A look at maximum zone-centre phonon frequency without LO shift, formation energy, minimum optical phonon frequency and density across crystals that contain vanadium

Here are 9 crystals that contain vanadium, and for each one we've got the maximum zone-centre phonon frequency without LO shift, formation energy, minimum optical phonon frequency and density, computed with PBEsol using GPAW 26.7.0.

```
crystal     structure  max. phonon at Γ, no LO shift (cm⁻¹)  formation energy (eV/atom)  min. optical phonon at Γ (cm⁻¹)  density (g/cm³)
HfVN2           P-6m2                                 672.9                     -1.3715                            157.4           10.718
NbVN2            Pmm2                                 631.9                     -1.2867                            262.9            7.465
TiVC2          P4/mmm                                 689.3                     -0.6846                            290.1            5.461
ZrV2Si2        I4/mmm                                 511.0                     -0.6687                            172.3            5.520
VReB4           P-6m2                                 780.7                     -0.4111                            212.3            8.808
TiVGe2           Pmmm                                 362.7                     -0.3527                             31.4            6.862
VFeSb    half-Heusler                                 286.8                     -0.2799                            224.2            8.081
V2Ga           I4/mmm                                 267.8                     -0.2276                            214.3            6.986
V3Mo           P4/mmm                                 295.8                     -0.0616                            204.9            7.609
```

Crystals with a higher maximum zone-centre phonon frequency without LO shift mostly have a lower formation energy. One exception is VReB4 against NbVN2: VReB4 has the higher maximum zone-centre phonon frequency without LO shift (780.7 cm⁻¹ versus 631.9 cm⁻¹), but its formation energy is higher, -0.4111 eV/atom versus -1.2867 eV/atom. V3Mo has the highest formation energy here, -0.0616 eV/atom. At the other end is HfVN2, with -1.3715 eV/atom.